On the substitution energy and change in volume per atom of phosphorus-doped crystals

In the table that follows, 8 phosphorus-doped crystals are listed together with their substitution energy and change in volume per atom. These values were not measured but calculated, with LDA in CP2K.

| crystal | crystal structure | defect | substitution energy (eV) | change in volume (%) |
|---|---|---|---|---|
| GeO2 | P4_2/mnm | P-doped, cell of 48 atoms | 1.4 | 0.43 |
| Si2Ge5Sn | P3m1 | P-doped, cell of 32 atoms | 0.3 | -0.27 |
| Hg4Te3S | I-42m | P-doped, cell of 32 atoms | 1.0 | -0.53 |
| TiMoTe2S2 | P-6m2 | P-doped, cell of 24 atoms | 1.2 | -0.86 |
| Sb4Te5Se | R3m | P-doped, cell of 40 atoms | 1.0 | -1.21 |
| GeS | R3m | P-doped, cell of 32 atoms | 1.0 | -1.24 |
| GeSb2Te3Se | Pm | P-doped, cell of 28 atoms | 1.0 | -1.93 |
| GeBi2Te4 | R-3m | P-doped, cell of 28 atoms | 1.1 | -2.52 |

The values of the change in volume per atom spanned the range between P-doped GeBi2Te4, with -2.52 %, and P-doped GeO2, with 0.43 %. The substitution energy and the change in volume per atom did not show any clear connection here. Averaged over the 5 crystals that contain tellurium, the change in volume per atom came to -1.41 %, against -0.36 % for the remaining crystals.